Listed here are 18 crystals that contain selenium together with their formation energy, mean nearest-neighbour distance and density. The calculations used MACE-MPA-0 as implemented in MACE 0.3.16.

| crystal | structure | formation energy (eV/atom) | mean nearest-neighbour distance (Å) | density (g/cm³) |
|---|---|---|---|---|
| Sn3Se2S | P-3m1 | -0.42 | 2.979 | 5.6 |
| KHgSe | C2/m | -0.68 | 2.965 | 5.5 |
| KTlAg6Se4 | Cm | -0.31 | 2.771 | 6.7 |
| CdHg3Te2Se2 | Cmm2 | -0.28 | 2.763 | 6.9 |
| Mg8Hg4Te7Se4S | P3m1 | -0.73 | 2.694 | 4.8 |
| GaCuSe2 | I4_1/amd | -0.26 | 2.640 | 6.4 |
| Mg4Te2SeS | P3m1 | -1.09 | 2.635 | 3.2 |
| Mg4CdSe5 | R3m | -1.13 | 2.607 | 3.6 |
| CaMn4ZnSe8 | F-43m | -0.62 | 2.575 | 4.8 |
| Mg3Zn2CdSe6 | P3m1 | -0.96 | 2.555 | 4.1 |
| TiPbSe3 | Amm2 | -0.71 | 2.510 | 5.9 |
| Mg5ZnHg2Se4S4 | Imm2 | -0.95 | 2.501 | 4.2 |
| MgAg2GeSe4 | Ama2 | -0.37 | 2.499 | 4.8 |
| ZnSe | zinc blende | -0.73 | 2.489 | 5.0 |
| Nb2Se5 | Pmm2 | -0.39 | 2.484 | 5.1 |
| ZnGeSe3 | R-3 | -0.26 | 2.454 | 5.0 |
| Zn6SeS5 | P3m1 | -0.79 | 2.365 | 4.2 |
| Be3HgSeS3 | P3m1 | -0.66 | 2.191 | 4.6 |

As a rule, the entries with a higher formation energy are also those with a higher density. The trend does not hold for MgAg2GeSe4 and TiPbSe3. Although the formation energy of MgAg2GeSe4 is higher (-0.37 eV/atom versus -0.71 eV/atom), its density is lower (4.8 g/cm³ versus 5.9 g/cm³). At the top of the range in density stands CdHg3Te2Se2 with 6.9 g/cm³. At the bottom stands Mg4Te2SeS with 3.2 g/cm³. A mean density of 4.1 g/cm³ holds for the 6 crystals that contain magnesium, against 5.5 g/cm³ for the rest.